This table holds calculated distance to the site's neighbours, change in volume per atom and substitution energy for 8 point defects in crystals that contain boron. I ran the calculations in the unnamed plane-wave code at the r2SCAN level.

<table>
<tr><th>crystal</th><th>crystal structure</th><th>defect</th><th>mean distance to neighbours (Å)</th><th>change in volume (%)</th><th>substitution energy (eV)</th></tr>
<tr><td>MgB2</td><td>P6/mmm</td><td>Zn-doped, cell of 72 atoms</td><td>2.4875</td><td>-0.27</td><td>1.34</td></tr>
<tr><td>ScB2</td><td>P6/mmm</td><td>W-doped, cell of 24 atoms</td><td>2.4625</td><td>-3.17</td><td>0.42</td></tr>
<tr><td>Fe6Ge2B</td><td>P-62m</td><td>Si-doped, cell of 27 atoms</td><td>2.4194</td><td>-1.00</td><td>-0.70</td></tr>
<tr><td>Ru2B3</td><td>P6_3/mmc</td><td>Ga-doped, cell of 40 atoms</td><td>2.3326</td><td>2.69</td><td>2.07</td></tr>
<tr><td>NiB</td><td>Cmcm</td><td>Cu-doped, cell of 24 atoms</td><td>2.1958</td><td>0.94</td><td>1.32</td></tr>
<tr><td>GaBO3</td><td>R-3c</td><td>Cd-doped, cell of 40 atoms</td><td>2.0243</td><td>4.75</td><td>8.60</td></tr>
<tr><td>AlMoB</td><td>Cmcm</td><td>N-doped, cell of 30 atoms</td><td>1.9569</td><td>1.39</td><td>3.17</td></tr>
<tr><td>B2PN</td><td>P3m1</td><td>Si-doped, cell of 36 atoms</td><td>1.9264</td><td>-0.09</td><td>1.76</td></tr>
</table>

In this table the highest substitution energy belongs to Cd-doped GaBO3, with 8.60 eV, and the lowest substitution energy to Si-doped Fe6Ge2B, with -0.70 eV. Where the substitution energy is higher, the change in volume per atom tends to be larger too. The tendency does not hold for Zn-doped MgB2 and Cu-doped NiB. The substitution energy of Zn-doped MgB2 is higher (1.34 eV against 1.32 eV), but its change in volume per atom (-0.27 %) is smaller than that of Cu-doped NiB (0.94 %). The defects carry no charge, and each energy assumes that atoms are exchanged with the pure elements.